Using the unnamed code and r2SCAN, I worked out the change in volume per atom and distance to the site's neighbours of 9 point defects in crystals that contain iridium. The results are gathered in the table.

```
crystal    crystal structure                      defect  change in volume (%)  mean distance to neighbours (Å)
IrSn2               fluorite                    3.12% Ge                 −0.67                            2.660
VIr3                  I4/mmm  Cu-doped, cell of 32 atoms                 −0.37                            2.700
PtIr7                   C2/m  Ga-doped, cell of 32 atoms                 −0.24                            2.720
LaGa2PtIr               Cmme  Ge-doped, cell of 30 atoms                 −0.14                            2.475
V3Ir                   Pm-3n                      25% Pt                  0.43                            2.678
Ir3Mo               P6_3/mmc                    16.7% Nb                  0.48                            2.751
TiIr3             Cu3Au type  Ta-doped, cell of 32 atoms                  0.49                            2.737
TiZnIr2              Heusler                     12.5% W                  0.71                            2.628
TaIrO4                Pmn2_1                    12.5% Sb                  1.49                            2.247
```

Here the distance to the site's neighbours and the change in volume per atom appear to go their own ways. If I sort the table by distance to the site's neighbours, Ir3Mo with 16.7% Nb comes out on top at 2.751 Å and TaIrO4 with 12.5% Sb at the bottom at 2.247 Å. I find IrSn2 with 3.12% Ge and V3Ir with 25% Pt close in distance to the site's neighbours (2.660 Å and 2.678 Å) but well apart in change in volume per atom (−0.67 % and 0.43 %).